**Table of minimum direct gap, ionisation energy and electron affinity for films with (001) faces**

For this part of the report, 7 films with (001) faces were calculated with HSE06@PBE in GPAW, and their minimum direct gap, ionisation energy and electron affinity are given in the table. The crystal structures used here had been relaxed beforehand with PBEsol.

```json
[
  {"crystal": "CdBiS2Cl(001)", "crystal structure": "Pnma", "film": "12.5 Å", "minimum direct gap (eV)": 1.90, "ionisation energy (eV)": 5.697, "electron affinity (eV)": 3.8},
  {"crystal": "Ca3Mo3Se4O8(001)", "crystal structure": "–", "film": "8 Å, Se at the surface", "minimum direct gap (eV)": 2.08, "ionisation energy (eV)": 6.193, "electron affinity (eV)": 4.1},
  {"crystal": "ZrO2(001)", "crystal structure": "P4_2/mnm", "film": "8.1 Å", "minimum direct gap (eV)": 5.00, "ionisation energy (eV)": 6.388, "electron affinity (eV)": 1.4},
  {"crystal": "K4NaCl5(001)", "crystal structure": "I4/m", "film": "9.2 Å", "minimum direct gap (eV)": 6.24, "ionisation energy (eV)": 7.280, "electron affinity (eV)": 1.0},
  {"crystal": "LiI(001)", "crystal structure": "rock salt", "film": "11.8 Å", "minimum direct gap (eV)": 5.26, "ionisation energy (eV)": 6.610, "electron affinity (eV)": 1.4},
  {"crystal": "NbGaO4(001)", "crystal structure": "C2/m", "film": "6.3 Å", "minimum direct gap (eV)": 5.85, "ionisation energy (eV)": 8.063, "electron affinity (eV)": 2.5},
  {"crystal": "KHgSe(001)", "crystal structure": "–", "film": "7 Å, K at the surface", "minimum direct gap (eV)": 1.75, "ionisation energy (eV)": 3.620, "electron affinity (eV)": 2.1}
]
```

I found that a larger minimum direct gap usually went together with a higher ionisation energy. K4NaCl5(001) and NbGaO4(001) went against this. With 6.24 eV, K4NaCl5(001) had a larger minimum direct gap than NbGaO4(001), which had 5.85 eV. Even so, the ionisation energy of K4NaCl5(001), 7.280 eV, was lower than that of NbGaO4(001), 8.063 eV. K4NaCl5(001) came out with the largest minimum direct gap, 6.24 eV, and KHgSe(001) with the smallest minimum direct gap, 1.75 eV.